Table of net spin moment per atom and band gap on the k-point mesh for crystals of space group C2/c

Calculated values, PBE+U in VASP: net spin moment per atom and band gap on the k-point mesh for 6 crystals of space group C2/c, one row per crystal. A gap below 0.1 eV counts as zero.

```
crystal,net moment per atom (μB),gap on the k-point mesh (eV)
SrCo4O7,0.0,1.18
Eu2InPt2,2.9,0.00
MgAl2Ni2O7,0.0,1.70
KMnFeF6,0.0,2.04
CaV4O7,0.7,1.40
Cs3Mn2O2F7,0.4,1.15
```

Crystals with a larger band gap on the k-point mesh mostly have a smaller net spin moment per atom, though not in every case. I note CaV4O7 as an exception. Against SrCo4O7, it has the larger band gap on the k-point mesh (1.40 eV against 1.18 eV), while its net spin moment per atom is larger (0.7 μB against 0.0 μB).